Maximum gap near the Fermi level and maximum shift of a host atom of point defects in crystals that contain selenium: calculated values

This table contains 7 point defects in crystals that contain selenium. Their maximum gap near the Fermi level and maximum shift of a host atom were computed in the unnamed plane-wave code with PBE+D3(BJ).

```
crystal     crystal structure                                                                                defect  max. gap near the Fermi level (eV)  max. shift of a host atom (Å)
WMoSe3S                    Cm                                                     Se interstitial, cell of 25 atoms                                 0.3                          1.020
ZrHf3Se3S5                 Cm                                   Hf vacancy (next to 4 S and 2 Se), cell of 23 atoms                                 0.6                          0.913
W3MoSe8                 P-6m2                                            Se vacancy (site 1 of 4), cell of 35 atoms                                 0.7                          0.088
InSe                      R3m  In vacancy (site 2 of 2), −0.5% biaxial strain in the (0001) plane, cell of 27 atoms                                 0.8                          1.348
Ga3InSe2S2               P3m1                                      S-on-Se antisite (site 1 of 2), cell of 32 atoms                                 0.9                          0.036
Bi2Se3                   Pnma                                                      F interstitial, cell of 41 atoms                                 0.9                          0.201
Al6Se5S                    Cm                                            Al vacancy (site 6 of 6), cell of 35 atoms                                 1.4                          1.196
```

For the Al vacancy in Al6Se5S a maximum gap near the Fermi level of 1.4 eV was obtained, the largest in the set, and for the Se interstitial in WMoSe3S one of 0.3 eV, the smallest. The values show no evident connection between the maximum shift of a host atom and the maximum gap near the Fermi level.